Calculated values of formation energy and density of states near the Fermi level follow for 14 crystals that contain gold. Method: WC. Program: GPAW. The calculations do not give the mean atomic mass. The formula fixes it.

| crystal | formation energy (eV/atom) | mean atomic mass (u) | DOS within 0.2 eV of the Fermi level (states/eV per atom) |
|---|---|---|---|
| Na3Au (Fm-3m) | -0.15 | 66 | 0.286 |
| FeNiAu2 (P4/mmm) | 0.13 | 127 | 0.718 |
| LaAu2Ge2 (I4/mmm) | -0.66 | 136 | 0.288 |
| InAuSn (half-Heusler) | -0.22 | 144 | 0.350 |
| MgAu3 (Cu3Au type) | -0.42 | 154 | 0.319 |
| AuSn (Cmmm) | -0.07 | 158 | 0.440 |
| AuSn (R-3m) | -0.17 | 158 | 0.430 |
| MnAu3 (Cu3Au type) | 0.04 | 161 | 0.561 |
| LuAuSn (half-Heusler) | -0.85 | 164 | 0.074 |
| ZnAu3 (Cu3Au type) | -0.13 | 164 | 0.320 |
| GaAu3 (Cu3Au type) | -0.07 | 165 | 0.376 |
| Au7Sn (Fm-3m) | -0.03 | 187 | 0.304 |
| AuPb (NiAs type) | -0.10 | 202 | 0.329 |
| AuBi (NiAs type) | -0.08 | 203 | 0.388 |

The trend is positive. Crystals whose density of states near the Fermi level is higher usually show a higher formation energy. AuSn (R-3m) and Au7Sn go against this. AuSn (R-3m) has the higher density of states near the Fermi level (0.430 states/eV per atom against 0.304 states/eV per atom), yet its formation energy is lower: -0.17 eV/atom against -0.03 eV/atom.